**The electron affinity, ionisation energy, band gap and mean nearest-neighbour distance of films that contain magnesium**

We have now completed r2SCAN calculations in VASP for 9 films that contain magnesium, and the table below gives the resulting electron affinity, ionisation energy, band gap and mean nearest-neighbour distance for each of them.

| crystal | crystal structure | film | electron affinity (eV) | ionisation energy (eV) | band gap (eV) | mean nearest-neighbour distance (Å) |
|---|---|---|---|---|---|---|
| MgV2O6(010) | C2/m | 6.9 Å | 4.890 | 7.96 | 3.07 | 1.72 |
| Ba2MgSO6(110) | Fm-3m | 11.0 Å | 3.420 | 5.17 | 1.75 | 1.94 |
| MgCdS2(11-20) | P3m1 | 4.1 Å | 3.311 | 6.71 | 3.40 | 2.39 |
| MgSiN2(11-20) | R-3m | 4.2 Å | 3.236 | 4.09 | 0.86 | 1.88 |
| MgSe(001) | rock salt | 8.2 Å | 3.120 | 5.61 | 2.49 | 2.67 |
| Mg2PCl(11-20) | P-6m2 | 13.4 Å | 3.102 | 5.08 | 1.97 | 2.54 |
| MgCdTe2(11-20) | R3m | 4.6 Å | 3.078 | 5.94 | 2.86 | 2.74 |
| MgSiO3(001) | C2/c | 7.4 Å | 2.349 | 6.17 | 3.82 | 1.69 |
| MgF2(001) | Pa-3 | 9.9 Å | 2.080 | 8.65 | 6.57 | 1.95 |

As far as this table shows, the mean nearest-neighbour distance and the electron affinity vary independently of each other. The mean nearest-neighbour distance ranges from 1.69 Å for MgSiO3(001) up to 2.74 Å for MgCdTe2(11-20). MgV2O6(010) and MgSiO3(001) have almost the same mean nearest-neighbour distance (1.72 Å and 1.69 Å), yet their electron affinity differs clearly, at 4.890 eV and 2.349 eV.